The table lists the net spin moments per atom of 12 crystals of four elements, calculated with LDA in VASP. The values of mean atomic mass were taken from the formulas and were not part of the computed results.

```
crystal	net moment per atom (μB)	mean atomic mass (u)
MnFeNi4Pt2 (Pmmm)	1.1	92
Sr2CuWO6 (Fm-3m)	0.1	52
PrZnSbO (P4/nmm)	0.5	86
Ti2Nb2MnFe7 (P3m1)	0.2	61
GaFeAg2Te4 (I-4)	0.4	106
Fe2Ni2Pt5Si (P4/mmm)	0.8	123
Mg2TiMnO6 (P4/mmm)	0.3	25
CeRuPO (P4/nmm)	0.1	72
Fe2CoNi5Pt4 (Pmm2)	1.0	104
Sr2HfFeO6 (Fm-3m)	0.2	51
LaMnCoGe (R3m)	0.6	81
Ta2VWO8 (P2/m)	0.1	60
```

The mean net spin moment per atom was 1.0 μB among the 3 crystals that contain platinum and 0.3 μB among those that did not. The mean atomic mass tended to be higher where the net spin moment per atom was larger, with some exceptions. An exception was Mg2TiMnO6, whose net spin moment per atom of 0.3 μB exceeded the 0.1 μB of CeRuPO, while its mean atomic mass of 25 u was lower than the 72 u of CeRuPO.